For 18 point defects in crystals that contain oxygen, the table lists defect formation energy and outward shift of the neighbours. These are calculated values, obtained with PET-OMat-S in UPET 0.3.1.

```
crystal    crystal structure                                      defect  defect formation energy (eV)  mean outward shift of neighbours (Å)
NbSbO4                Pna2_1                Sb vacancy, cell of 47 atoms                         4.546                                 0.231
ZrO2                  P2_1/c   O vacancy (3-fold site), cell of 23 atoms                         0.918                                 0.017
Mg3CdO4                Pm-3m                Mg vacancy, cell of 31 atoms                         5.624                                 0.185
Ca6GeSnO2              Fm-3m                Ca vacancy, cell of 29 atoms                         1.801                                 0.136
La2O3                  P-3m1                La vacancy, cell of 29 atoms                        11.900                                 0.355
ZnCdO2                  P3m1  Cd vacancy (site 1 of 3), cell of 35 atoms                         4.623                                 0.095
MgPtO2                  R-3m         Pt-on-Mg antisite, cell of 28 atoms                         2.780                                −0.043
GaBO3                   R-3c                 B vacancy, cell of 39 atoms                        10.213                                 0.092
Al2O3                   R-3c                 O vacancy, cell of 39 atoms                         1.783                                −0.053
Sr2HfTiO6               I4/m                Hf vacancy, cell of 39 atoms                        15.601                                 0.071
BaTi2As2O             P4/mmm         Ti-on-As antisite, cell of 24 atoms                         4.483                                −0.042
BaTiO3                  P4mm         Ti-on-Ba antisite, cell of 40 atoms                         2.075                                −0.052
AlInCu2O4              P-3m1         Al-on-In antisite, cell of 32 atoms                        −4.069                                −0.198
Li2TiO3                 Immm         Ti-on-Li antisite, cell of 30 atoms                        −0.255                                −0.072
ZrHfO4                 P-4m2         Zr-on-Hf antisite, cell of 24 atoms                         0.268                                 0.017
Na6S5O                  P31m   S vacancy (site 2 of 3), cell of 35 atoms                         0.553                                −1.563
Sr2TaAlO6              Fm-3m         Al-on-Ta antisite, cell of 40 atoms                         4.527                                −0.041
Ga2O3                   C2/m   O vacancy (site 2 of 3), cell of 29 atoms                         1.501                                −0.036
```

The outward shift of the neighbours is largest for the La vacancy in La2O3, at 0.355 Å, and smallest for the S vacancy in Na6S5O, at −1.563 Å. The table suggests that the outward shift of the neighbours tends to be larger in crystals whose defect formation energy is higher, at least as a rule. The Ti-on-Ba antisite in BaTiO3 goes against this: its defect formation energy is higher than that of the Zr-on-Hf antisite in ZrHfO4 (2.075 eV against 0.268 eV), yet its outward shift of the neighbours is smaller (−0.052 Å against 0.017 Å). Likewise, the Hf vacancy in Sr2HfTiO6 has a defect formation energy of 15.601 eV and the Sb vacancy in NbSbO4 one of 4.546 eV, so the defect formation energy of the Hf vacancy in Sr2HfTiO6 is higher. Even so, the outward shift of the neighbours of the Hf vacancy in Sr2HfTiO6 (0.071 Å) is smaller than that of the Sb vacancy in NbSbO4 (0.231 Å). The defect energies are for neutral defects, with atoms exchanged with the pure elements.